For 12 films that contain magnesium, band gap and mean nearest-neighbour distance were computed. The method was PBE, and the program was the unnamed code. The table shows the results.

| crystal | crystal structure | film | band gap (eV) | mean nearest-neighbour distance (Å) |
|---|---|---|---|---|
| LaMg(110) | CsCl type | 11.2 Å | 0.0 | 3.380 |
| Mg2Hf5Al3(11-20) | – | 8 Å, Mg at the surface | 0.0 | 2.929 |
| Mg2Ti2TlAg2Pb(110) | – | 10 Å, Pb at the surface | 0.0 | 2.863 |
| MgAl2In3(10-10) | – | 10 Å, Al at the surface | 0.0 | 2.830 |
| MgZnSeS(11-20) | P3m1 | 10.1 Å | 2.4 | 2.397 |
| MgSiP2(110) | I-42d | 16.2 Å | 1.2 | 2.313 |
| Mg3ZnO4(11-20) | R-3m | 7.6 Å | 1.3 | 2.050 |
| Mg2ZnO3(001) | Immm | 9.1 Å | 1.3 | 2.047 |
| MgCd2O3(11-20) | P3m1 | 7.0 Å | 1.1 | 2.038 |
| MgZn2O3(010) | Imm2 | 19.6 Å | 1.5 | 1.967 |
| MgGeN2(11-20) | P3m1 | 9.7 Å | 0.8 | 1.870 |
| MgSiO3(001) | C2/m | 5.6 Å | 2.8 | 1.696 |

Sorted by mean nearest-neighbour distance, the crystals show a mostly falling band gap. A crystal with a larger mean nearest-neighbour distance usually has a smaller band gap. MgZnSeS(11-20) does not follow this. Its mean nearest-neighbour distance is larger than that of MgGeN2(11-20), 2.397 Å against 1.870 Å. Yet its band gap is larger: 2.4 eV against 0.8 eV. 5 crystals contain oxygen. Their mean band gap is 1.6 eV. For the others it is 0.6 eV.